Maximum zone-centre phonon frequency without LO shift, mean nearest-neighbour distance and minimum optical phonon frequency of crystals of space group R3m

For 14 crystals of space group R3m, the maximum zone-centre phonon frequency without LO shift, mean nearest-neighbour distance and minimum optical phonon frequency were calculated with SevenNet-0. The calculations were run in SevenNet, and the results are collected in the table.

```
crystal      max. phonon at Γ, no LO shift (cm⁻¹)  mean nearest-neighbour distance (Å)  min. optical phonon at Γ (cm⁻¹)
CdGeCO                                        622                                2.034                              -85
GaBAs2                                        534                                2.198                               89
Zr2Hf2NbN5                                    548                                2.246                               73
Si6GeSn                                       405                                2.407                              108
LiAlSe2                                       455                                2.375                               67
Zn4CdO5                                       547                                2.014                               41
Al2In2BiAs3                                   288                                2.587                               30
TiCrCN                                        796                                2.055                             -106
Cd3PbS4                                       269                                2.607                               14
Ca2ClF3                                       344                                2.382                               94
Si9Ge                                         411                                2.368                               73
SiGe3                                         317                                2.437                               73
VSn3TeS7                                      277                                2.512                               42
Si4Ge2SnC3                                    796                                2.082                               50
```

The largest mean nearest-neighbour distance in the table is found for Cd3PbS4 (2.607 Å), the smallest for Zn4CdO5 (2.014 Å). When the crystals are compared by maximum zone-centre phonon frequency without LO shift, those with the higher values are mostly found to have a smaller mean nearest-neighbour distance. An exception is found for Si4Ge2SnC3 and Zn4CdO5: the maximum zone-centre phonon frequency without LO shift of Si4Ge2SnC3 is higher (796 cm⁻¹ against 547 cm⁻¹), yet its mean nearest-neighbour distance is larger (2.082 Å against 2.014 Å). Where a phonon frequency in the table is shown with a minus sign, an imaginary frequency is meant, and the structure is not stable in this form.